The table below lists the volume per atom, formation energy and lattice parameter c of 6 crystals of space group P-6 that contain nitrogen, all calculated with LDA in Quantum ESPRESSO.

```
crystal  volume per atom (Å³)  formation energy (eV/atom)  c (Å)
Ta2RuN3                 10.85                      -0.737  2.920
V3Al3N8                 12.14                      -1.144  3.092
Ta2WN3                  10.85                      -1.146  2.868
Ta2VN3                  10.28                      -1.470  2.796
Ta2NbN3                 11.04                      -1.572  2.876
HfTa2N3                 11.41                      -1.734  2.910
```

As a rule, though not without exceptions, the crystals whose volume per atom is larger also have a larger lattice parameter c. Not every pair follows this pattern. Compare Ta2NbN3 and Ta2RuN3: Ta2NbN3 has the larger volume per atom, 11.04 Å³ to 10.85 Å³, and still its lattice parameter c, 2.876 Å, is smaller than the 2.920 Å of Ta2RuN3.